Elastic constant C13, elastic constant C33 and elastic constant C44 calculated for crystals of three elements

Using SevenNet with SevenNet-l3i5, we calculated the elastic constant C13, elastic constant C33 and elastic constant C44 of 12 crystals of three elements. The table summarizes the values.

\begin{tabular}{lrrr}
\hline
crystal & C13 (GPa) & C33 (GPa) & C44 (GPa) \\
\hline
MnFeNi (P3m1) & 103.19 & 494.46 & 112 \\
FeCoNi (I4mm) & 222.49 & 333.49 & 145 \\
VCoSi4 (R-3m) & 114.84 & 321.77 & 108 \\
AlInO3 (R32) & 111.78 & 277.12 & 78 \\
CoPd3Si4 (P4mm) & 130.98 & 240.77 & 44 \\
Fe8Co7Pt (P4/mmm) & 108.52 & 214.23 & 122 \\
Ga3AsP2 (P3m1) & 34.28 & 127.08 & 32 \\
MnCrSe2 (P4/mmm) & 14.75 & 87.47 & 20 \\
NaLiO2 (P3m1) & 21.59 & 84.03 & 18 \\
TiAlSb2 (P-4m2) & 49.15 & 70.67 & 13 \\
MnZnTe2 (P312) & 32.93 & 60.04 & 7 \\
Mg5Te4S (R3m) & 19.99 & 54.18 & 11 \\
\hline
\end{tabular}

The elastic constant C33 ranges from 54.18 GPa for Mg5Te4S to 494.46 GPa for MnFeNi. The elastic constant C44 and the elastic constant C33 mostly move in the same direction. A crystal with a higher elastic constant C44 usually also has a higher elastic constant C33. One exception: Fe8Co7Pt has a higher elastic constant C44 than VCoSi4 (122 GPa against 108 GPa), while the elastic constant C33 of Fe8Co7Pt is lower (214.23 GPa against 321.77 GPa). Averaged over the 3 crystals that contain iron, the elastic constant C33 is 347.39 GPa, compared with 147.01 GPa for the rest.